Below you will find 6 bismuth-doped crystals. Their maximum atomic spin moment and maximum gap near the Fermi level were calculated with optB86b-vdW, and VASP was the program used. For the geometry, the structures were taken as relaxed earlier with r2SCAN.

| crystal | crystal structure | defect | max. spin moment of an atom (μB) | max. gap near the Fermi level (eV) |
|---|---|---|---|---|
| Mg2SiO4 | P-3m1 | Bi-doped, cell of 42 atoms | 0.249 | 3.045 |
| Mg2HfGeO6 | R3 | Bi-doped, cell of 40 atoms | 0.164 | 2.354 |
| KAuS | Cmcm | Bi-doped, cell of 24 atoms | 0.413 | 1.285 |
| AlAgTe2 | I-42d | Bi-doped, cell of 32 atoms | 0.332 | 0.688 |
| MgGeP2 | I-42d | Bi-doped, cell of 40 atoms | 0.201 | 0.559 |
| BeCd3S4 | P-43m | Bi-doped, cell of 32 atoms | 0.261 | 0.534 |

In this set of crystals, the maximum gap near the Fermi level does not tell us much about the maximum atomic spin moment. The two show no clear connection. Splitting the table into two groups helps. Those that contain magnesium, 3 crystals in all, average 1.986 eV in maximum gap near the Fermi level, compared with 0.836 eV for the rest.